## Calculated band gap and electron affinity for films that contain selenium

The table lists the band gap and electron affinity of 14 films that contain selenium, calculated with PBEsol in GPAW.

| crystal | crystal structure | film | band gap (eV) | electron affinity (eV) |
|---|---|---|---|---|
| CdCu2GeSe4(100) | I-42m | 8.6 Å | 0.733 | 4.8 |
| ZnSe(110) | zinc blende | 8.0 Å | 1.908 | 3.8 |
| TaSeN(001) | P2_1/c | 5.6 Å | 0.313 | 5.3 |
| InAuSe2(11-20) | R3m | 8.6 Å | 1.021 | 4.4 |
| Cd5TeSe2S2(100) | Imm2 | 4.3 Å | 1.995 | 3.8 |
| NaInTeSe(100) | C2/m | 12.0 Å | 1.607 | 4.1 |
| ZnCd2Te2Se(11-20) | P3m1 | 4.4 Å | 2.007 | 3.5 |
| Pb2TeSe(010) | Pmc2_1 | 7.5 Å | 0.944 | 3.0 |
| SnPb2Te2Se(10-10) | P-3m1 | 7.7 Å | 0.545 | 4.3 |
| Ag2Se(100) | P2_12_12_1 | 4.5 Å | 1.227 | 4.2 |
| Ga2Se3(0001) | R-3c | 8.8 Å | 0.482 | 5.4 |
| HgSe(10-10) | P3_121 | 13.5 Å | 0.903 | 4.7 |
| Cd5Se2S3(110) | – | 10 Å, Se at the surface | 1.344 | 4.3 |
| BaAg2SnSe4(010) | I222 | 3.7 Å | 1.823 | 3.9 |

Ga2Se3(0001) had the largest electron affinity in the table (5.4 eV), and Pb2TeSe(010) had the smallest electron affinity (3.0 eV). Crystals with a larger electron affinity mostly had a smaller band gap. Against this tendency, the band gap of NaInTeSe(100) (1.607 eV) was larger than that of Pb2TeSe(010) (0.944 eV), even though its electron affinity was larger (4.1 eV against 3.0 eV). Of the entries, 5 contain tellurium. Their mean electron affinity was 3.7 eV, compared with 4.5 eV for the others.